# Densities of states near the Fermi level of crystals that contain nickel

For 6 crystals that contain nickel, the densities of states near the Fermi level were calculated with LDA, using VASP, and are listed in the table. The crystal structures had been relaxed with r2SCAN before these calculations. The mean atomic mass comes from the formula of each crystal rather than from the calculations.

```
crystal,structure,mean atomic mass (u),DOS within 0.2 eV of the Fermi level (states/eV per atom)
NiPd2MoGe2,P-4m2,85.46,1.05
Ti2NiPd3Ge3,Amm2,76.84,0.97
NiSi,P2_13,43.39,0.33
NiGe,Pnma,65.66,0.33
Al3NiCuPt,P4mm,66.38,0.30
Al3Ni2,P-3m1,39.67,0.27
```

Crystals with a higher mean atomic mass tend to have a higher density of states near the Fermi level as well. For Al3NiCuPt and NiSi, the relation is reversed. The mean atomic mass of Al3NiCuPt is higher (66.38 u against 43.39 u), but its density of states near the Fermi level is lower (0.30 states/eV per atom against 0.33 states/eV per atom). The density of states near the Fermi level ranges from 0.27 states/eV per atom for Al3Ni2 to 1.05 states/eV per atom for NiPd2MoGe2. Of the crystals listed, 3 contain germanium. Their mean density of states near the Fermi level is 0.78 states/eV per atom, compared with 0.30 states/eV per atom for the others.